## Crystals of space group P4/mmm: bulk modulus, shear modulus, transverse speed of sound and product of resistivity and mean free path

For this report, 12 crystals of space group P4/mmm were studied. Their bulk modulus, shear modulus, transverse speed of sound and product of resistivity and mean free path, as calculated with PBEsol in GPAW, are shown in the table.

```
crystal,bulk modulus (GPa),shear modulus (GPa),transverse speed of sound (km/s),resistivity × mean free path (×10⁻¹⁶ Ω m²)
NbMoGe4,169.11,133.23,3.9,21.241
Al2PtRu,216.45,110.45,3.2,19.733
Ru2SiGe,256.38,101.34,3.2,15.424
TaAl2Cu,153.54,93.31,3.3,15.398
Al2NiRu,191.67,107.34,3.9,12.069
ZrVC2,258.00,182.52,5.4,10.482
TiTaAl2,142.70,70.88,3.1,9.906
Ta2PtW,262.98,86.12,2.1,9.627
AgPd,159.67,48.47,2.1,9.062
AgPt,190.90,50.85,1.8,8.208
Al3Ag,93.43,42.98,3.0,7.502
TaIr,298.62,122.12,2.5,6.245
```

The product of resistivity and mean free path and the transverse speed of sound seem to follow each other: in most cases, a crystal with a larger product of resistivity and mean free path also has a higher transverse speed of sound. Al2PtRu and ZrVC2 go against this tendency. Al2PtRu has the larger product of resistivity and mean free path of the two (19.733 ×10⁻¹⁶ Ω m² against 10.482 ×10⁻¹⁶ Ω m²), but its transverse speed of sound (3.2 km/s) is lower than that of ZrVC2 (5.4 km/s). If the table is split, the 3 crystals that contain silver give a mean product of resistivity and mean free path of 8.257 ×10⁻¹⁶ Ω m², and the remaining crystals give 13.347 ×10⁻¹⁶ Ω m². The product of resistivity and mean free path ranges from 6.245 ×10⁻¹⁶ Ω m² for TaIr up to 21.241 ×10⁻¹⁶ Ω m² for NbMoGe4.